We calculated the Fermi velocity and net spin moment per atom of 8 crystals with the Heusler structure with r2SCAN+rVV10, running the calculations in VASP 6.6.1. The table gathers the results. Before these calculations, the crystal structures had been relaxed with a different method, PBEsol. The mean atomic mass was not calculated in the usual sense. You can get it from the formula alone.

| crystal | mean atomic mass (u) | mean Fermi velocity (×10⁵ m/s) | net moment per atom (μB) |
|---|---|---|---|
| MnAlFe2 | 48.40 | 1.884 | 1.603 |
| TlFeCo2 | 94.52 | 3.973 | 1.410 |
| CrBe2Co | 32.24 | 4.693 | 0.862 |
| ZnCo2As | 64.54 | 5.159 | 0.408 |
| ZrCo2Sn | 81.95 | 5.218 | 0.500 |
| MnNi2Sn | 72.76 | 5.739 | 1.091 |
| TbInAu2 | 166.92 | 6.618 | 1.530 |
| MnCo2Sb | 73.64 | 8.421 | 1.500 |

The mean atomic mass and the net spin moment per atom do not follow each other in any clear way across these crystals. The largest net spin moment per atom belongs to MnAlFe2 (1.603 μB), the smallest to ZnCo2As (0.408 μB).